The table lists the band gap and electron affinity of 19 films that contain arsenic, calculated with r2SCAN+rVV10 in VASP. The calculations start from structures previously relaxed with r2SCAN.

```
crystal           crystal structure    film  band gap (eV)  electron affinity (eV)
GaAlAs2(11-20)                  R3m   4.0 Å            2.1                   3.651
Al3SbAs2(11-20)                P3m1  10.3 Å            0.9                   4.418
Al2InSbAs2(100)                Imm2  10.5 Å            0.9                   4.288
Al3BiSbAs(11-20)               P3m1   8.6 Å            1.0                   4.033
In2AsP(11-20)                  P3m1   6.3 Å            1.4                   4.180
AlInAsP(100)                 Pmn2_1   4.1 Å            2.2                   3.649
Al2SbAs(11-20)                  R3m  10.5 Å            0.8                   4.429
GaInAsN(11-20)                 P3m1   7.5 Å            0.8                   4.506
In3As2P(100)                  I-4m2   8.5 Å            1.2                   4.001
RuAs4(010)                   P2_1/c  10.2 Å            0.2                   4.770
AlInAs2(11-20)                  R3m   8.4 Å            1.5                   3.929
BaRu2As2(101)                I4/mmm   3.9 Å            0.2                   4.168
AlGa2As3(11-20)                P3m1  10.0 Å            1.1                   4.274
InAs(10-10)                wurtzite   7.4 Å            1.1                   4.063
Ga3AsN2(110)                 Cmc2_1  10.3 Å            1.5                   4.151
MgSiAs2(110)                  I-42d   4.2 Å            1.4                   4.234
Ga2SbAs(11-20)                 P3m1   8.3 Å            1.3                   3.878
Ga2AsN(11-20)                   R3m   5.4 Å            0.6                   4.571
BeSnAs2(110)                  I-42d  15.8 Å            0.6                   4.570
```

- The largest electron affinity in the set belongs to RuAs4(010), at 4.770 eV, while AlInAsP(100) has the smallest electron affinity, at 3.649 eV.
- The electron affinity mostly decreases as the band gap increases.
- Al3SbAs2(11-20) departs from this trend. Its band gap is larger than that of BaRu2As2(101) (0.9 eV against 0.2 eV), yet its electron affinity is larger (4.418 eV against 4.168 eV).
- For the 3 crystals that contain phosphorus, the mean electron affinity is 3.943 eV. The remaining crystals average 4.246 eV.